**Defect formation energy and maximum gap near the Fermi level computed for a set of point defects in crystals that contain gallium**

This table gives computed defect formation energy and maximum gap near the Fermi level for 12 point defects in crystals that contain gallium. The calculations used PBE as implemented in CP2K 2026.2.

```json
[
  {"crystal": "AlGa2N3", "crystal structure": "P3m1", "defect": "Al vacancy (site 1 of 2), cell of 35 atoms", "defect formation energy (eV)": 8.592, "max. gap near the Fermi level (eV)": 1.3},
  {"crystal": "AlGa4As5", "crystal structure": "Cm", "defect": "Ga vacancy (site 4 of 4), cell of 29 atoms", "defect formation energy (eV)": 3.419, "max. gap near the Fermi level (eV)": 0.4},
  {"crystal": "Zn3AlGaO6", "crystal structure": "R3m", "defect": "Zn interstitial, cell of 34 atoms", "defect formation energy (eV)": 3.409, "max. gap near the Fermi level (eV)": 1.2},
  {"crystal": "GaP", "crystal structure": "R-3m", "defect": "Ga interstitial, cell of 29 atoms", "defect formation energy (eV)": 2.769, "max. gap near the Fermi level (eV)": 0.6},
  {"crystal": "ZnGa2Te4", "crystal structure": "I-4", "defect": "Te-on-Zn antisite, cell of 35 atoms", "defect formation energy (eV)": 2.442, "max. gap near the Fermi level (eV)": 0.5},
  {"crystal": "Al3GaSb4", "crystal structure": "Cm", "defect": "Sb-on-Al antisite (site 3 of 3), cell of 32 atoms", "defect formation energy (eV)": 1.744, "max. gap near the Fermi level (eV)": 0.4},
  {"crystal": "GaSe", "crystal structure": "–", "defect": "Ga-on-Se antisite, sheet, cell of 36 atoms", "defect formation energy (eV)": 1.730, "max. gap near the Fermi level (eV)": 0.8},
  {"crystal": "Al2GaIn3P6", "crystal structure": "P-4m2", "defect": "In-on-Al antisite, cell of 24 atoms", "defect formation energy (eV)": 0.861, "max. gap near the Fermi level (eV)": 1.2},
  {"crystal": "ScAlGa2N4", "crystal structure": "P-42m", "defect": "Al-on-Sc antisite, cell of 32 atoms", "defect formation energy (eV)": 0.162, "max. gap near the Fermi level (eV)": 2.4},
  {"crystal": "GaInCdSe4", "crystal structure": "I-4", "defect": "Li interstitial, cell of 36 atoms", "defect formation energy (eV)": -0.942, "max. gap near the Fermi level (eV)": 1.1},
  {"crystal": "AlGa3In2N6", "crystal structure": "Pm", "defect": "Al-on-Ga antisite (site 3 of 3), cell of 24 atoms", "defect formation energy (eV)": -1.740, "max. gap near the Fermi level (eV)": 0.7},
  {"crystal": "AlGaIn2N4", "crystal structure": "Cm", "defect": "Al-on-In antisite (site 1 of 2), cell of 32 atoms", "defect formation energy (eV)": -2.902, "max. gap near the Fermi level (eV)": 0.8}
]
```

No systematic dependence of the maximum gap near the Fermi level on the defect formation energy appears in these data. The defect formation energy reaches its maximum of 8.592 eV for the Al vacancy in AlGa2N3. Its minimum, -2.902 eV, belongs to the Al-on-In antisite in AlGaIn2N4. The defects are neutral. Their energies refer to atoms exchanged with the pure elements.